Below you will find 17 point defects in crystals that contain gallium. Their change in volume per atom and distance to the site's neighbours were computed with LDA in GPAW 26.7.0.

| crystal | crystal structure | defect | change in volume (%) | mean distance to neighbours (Å) |
|---|---|---|---|---|
| Ga3AlN4 | P-43m | B-doped, cell of 32 atoms | -3.2 | 1.630 |
| AlGa3As2P2 | Pm | 16.7% Si, +1.6% biaxial strain in the (001) plane | -1.1 | 2.335 |
| Ga4Se3S | P3m1 | 25% Si | -0.7 | 2.380 |
| GaInSbAs | P3m1 | Ge-doped, cell of 36 atoms | -0.4 | 2.521 |
| Ga2AsP | P-4m2 | Ge-doped, cell of 32 atoms | 0.0 | 2.387 |
| AlGaSbAs | P3m1 | Se-doped, −2% biaxial strain in the (0001) plane, cell of 36 atoms | 0.0 | 2.516 |
| Cr2GaC | P6_3/mmc | 25% N | 0.1 | 1.908 |
| GaSb | zinc blende | 12.5% Ag | 0.2 | 2.612 |
| AlGa2AsP2 | P3m1 | S-doped, cell of 24 atoms | 0.5 | 2.438 |
| Al4GaP5 | I-4 | Si-doped, cell of 30 atoms | 0.9 | 2.402 |
| GaAs | Pa-3 | Sn-doped, cell of 32 atoms | 1.0 | 2.591 |
| GaCuTeSe | I2_12_12_1 | Sb-doped, cell of 32 atoms | 1.1 | 2.516 |
| GaAlP2 | P3m1 | In-doped, cell of 36 atoms | 1.1 | 2.487 |
| MnGaPt | P6_3/mmc | 25% Ti | 1.3 | 2.792 |
| Ga4CuRu | Pmmm | Mo-doped, cell of 24 atoms | 1.7 | 2.572 |
| GaIn3P4 | P-43m | 6.25% Te | 2.9 | 2.777 |
| AlGa5As5P | P3m1 | 20% Te | 5.6 | 2.672 |

The change in volume per atom ranges from -3.2 % for B-doped Ga3AlN4 up to 5.6 % for AlGa5As5P with 20% Te. On the whole, a larger change in volume per atom goes with a larger distance to the site's neighbours in this table. Expect some exceptions. Compare Si-doped Al4GaP5 with Ge-doped GaInSbAs: Si-doped Al4GaP5 has a larger change in volume per atom (0.9 % versus -0.4 %), and still its distance to the site's neighbours of 2.402 Å is smaller than the 2.521 Å of Ge-doped GaInSbAs.